### The distance to the site's neighbours and change in volume per atom of point defects in crystals that contain barium

Here we have 7 point defects in crystals that contain barium. For each one the table gives the distance to the site's neighbours and change in volume per atom. These are calculated values, from LDA runs in GPAW.

| crystal | crystal structure | defect | mean distance to neighbours (Å) | change in volume (%) |
|---|---|---|---|---|
| Ba2LiOsO6 | Fm-3m | 16.7% S | 2.26 | 13.5 |
| Ba2AgAuBi2 | P-6m2 | Pb-doped, cell of 24 atoms | 3.01 | 2.4 |
| BaCdAsF | P4/nmm | In-doped, cell of 32 atoms | 2.95 | 0.8 |
| Ba3AsN | Pm-3m | 25% Te | 3.86 | 0.7 |
| BaSi2 | CdI2 type | 16.7% Na | 3.19 | -1.0 |
| BaZrO3 | cubic perovskite | 25% Nb | 2.00 | -1.9 |
| BaMoO3 | cubic perovskite | 25% K | 2.80 | -2.0 |

Which crystal has the largest change in volume per atom? It is Ba2LiOsO6 with 16.7% S, at 13.5 %. The smallest belongs to BaMoO3 with 25% K, at -2.0 %. In this table, knowing the distance to the site's neighbours of a crystal tells you little about its change in volume per atom. The two are not clearly linked.